**Density, mean nearest-neighbour distance and effective electron mass of crystals that contain tin**

We calculate the density, mean nearest-neighbour distance and effective electron mass of 12 crystals that contain tin with PBEsol, running VASP, and collect the results in this table. Unlike the other columns, the mean atomic mass follows from the formula rather than from the calculations.

| crystal | structure | density (g/cm³) | mean atomic mass (u) | mean nearest-neighbour distance (Å) | electron mass (mₑ) |
|---|---|---|---|---|---|
| K8SnPbI12 | P2/m | 4.0 | 98.2 | 3.338 | 0.70 |
| Sr3Hf2SnO9 | Cmmm | 7.2 | 58.8 | 2.206 | 0.41 |
| Ba3Ti2SnO9 | Cmm2 | 6.4 | 51.4 | 2.111 | 1.06 |
| ZrMn2SnO6 | R3 | 5.9 | 41.6 | 2.057 | 0.39 |
| Na2ZnSnO4 | C222_1 | 4.1 | 36.8 | 2.032 | 0.32 |
| Mg3ZnSn2O8 | R-3m | 5.3 | 36.0 | 2.007 | 0.24 |
| AlInGeSnO6 | R3 | 6.1 | 42.9 | 1.963 | 0.99 |
| Si3GeSn2N8 | R3m | 5.9 | 36.2 | 1.921 | 0.24 |
| MgSiGeSnN4 | Cm | 4.9 | 37.5 | 1.848 | 0.58 |
| Si2GeSnO8 | Cmmm | 5.6 | 31.3 | 1.825 | 0.30 |
| SnSiO4 | P-6m2 | 2.6 | 35.1 | 1.688 | 0.54 |
| Si2GeSnO8 | P3m1 | 2.5 | 31.3 | 1.653 | 0.57 |

K8SnPbI12 has the largest mean nearest-neighbour distance in the table, at 3.338 Å, and Si2GeSnO8 (P3m1) has the smallest, at 1.653 Å. The mean atomic mass and the mean nearest-neighbour distance tend to rise together: a higher mean atomic mass usually comes with a larger mean nearest-neighbour distance. The tendency does not hold for MgSiGeSnN4 and Mg3ZnSn2O8. Although MgSiGeSnN4 has a higher mean atomic mass (37.5 u, against 36.0 u for Mg3ZnSn2O8), its mean nearest-neighbour distance of 1.848 Å is smaller than the 2.007 Å of Mg3ZnSn2O8.